# Computed volume per atom and density in a set of crystals of two elements

The table below lists volume per atom and density for 12 crystals of two elements, calculated with RPBE in GPAW 26.7.0. The mean atomic mass requires no calculation of the kind described here. It is fixed by the formula.

```
crystal,structure,volume per atom (Å³),density (g/cm³),mean atomic mass (u)
Ta3Fe,Fm-3m,16.49,15.1,150
Si3C,P-4m2,15.20,2.6,24
CoSi,P2_13,11.15,6.5,44
Ge2B13,R-3m,9.52,3.3,19
AlN,wurtzite,10.90,3.1,20
MgTe,zinc blende,35.51,3.6,76
Ag2O,Pn-3m,19.60,6.5,77
LiAl2,fluorite,18.42,1.8,20
GeC,rock salt,10.65,6.6,42
GeTe,rock salt,27.71,6.0,100
ZrTe,WC type,24.60,7.4,109
AlAs,zinc blende,24.12,3.5,51
```

The data show that a larger volume per atom is usually found alongside a higher mean atomic mass. An exception is found in Ta3Fe and MgTe: the mean atomic mass of Ta3Fe is higher (150 u against 76 u), but its volume per atom of 16.49 Å³ is smaller than the 35.51 Å³ of MgTe. A nearly equal mean atomic mass (76 u for MgTe, 77 u for Ag2O) does not bring an equal volume per atom here: the values are 35.51 Å³ and 19.60 Å³.